# Calculated mean nearest-neighbour distance, surface energy, electron affinity and ionisation energy of films that contain sulfur

This table gives calculated mean nearest-neighbour distance, surface energy, electron affinity and ionisation energy for 7 films that contain sulfur. The method is PBE, and the program is Quantum ESPRESSO.

| crystal | crystal structure | film | mean nearest-neighbour distance (Å) | surface energy (J/m²) | electron affinity (eV) | ionisation energy (eV) |
|---|---|---|---|---|---|---|
| Rh2S3(0001) | R-3c | 7.9 Å | 2.286 | 0.98 | 4.9 | 5.1 |
| Zn5TeS4(100) | I-4m2 | 4.0 Å | 2.300 | 0.26 | 3.3 | 5.1 |
| Ge2TeS(010) | Cm | 8.1 Å | 2.518 | 0.20 | 4.0 | 5.0 |
| CrAgS2(11-20) | R3m | 7.1 Å | 2.342 | 0.59 | 4.9 | 4.9 |
| Cu2SnS3(010) | Cc | 17.4 Å | 2.318 | 0.39 | 4.9 | 4.9 |
| Pb3Se2S(11-20) | P-3m1 | 4.3 Å | 2.790 | 0.18 | 3.2 | 4.8 |
| La2SO2(11-20) | P-3m1 | 6.1 Å | 2.444 | 0.89 | 1.8 | 4.0 |

The mean nearest-neighbour distance and the ionisation energy tend to move in opposite directions: a larger mean nearest-neighbour distance usually comes with a lower ionisation energy. Ge2TeS(010) and CrAgS2(11-20) go against the tendency. With 2.518 Å against 2.342 Å, the mean nearest-neighbour distance of Ge2TeS(010) is larger, while its ionisation energy, 5.0 eV, is higher than that of CrAgS2(11-20), 4.9 eV.